**Band gaps of crystals of space group R3m**

I calculated band gaps for 10 crystals of space group R3m with MS2, using VASP. The results are collected in the table below. The crystal structures were relaxed beforehand with PBEsol. The column with the mean atomic mass comes from the formulas, not from the calculations.

| crystal | mean atomic mass (u) | band gap (eV) |
|---|---|---|
| Ti3Co8W | 66.58 | 0.00 |
| GePb2C2 | 102.21 | 0.00 |
| HfCrCN | 64.13 | 0.00 |
| HfMoCN | 75.11 | 0.00 |
| HfWCN | 97.09 | 0.00 |
| SrCdNF | 58.26 | 0.68 |
| GaIn6P7 | 69.68 | 0.92 |
| TiSiC2 | 24.99 | 1.42 |
| GaAlP2 | 39.66 | 1.91 |
| CaTi2PbO6 | 43.90 | 2.67 |

Among the entries, 3 crystals contain hafnium. Their mean band gap comes to 0.00 eV, while the remaining crystals give 1.09 eV. In most cases a higher mean atomic mass goes along with a smaller band gap. GaIn6P7 and HfCrCN are an exception. GaIn6P7 has the higher mean atomic mass (69.68 u against 64.13 u). Yet its band gap is larger, at 0.92 eV against 0.00 eV.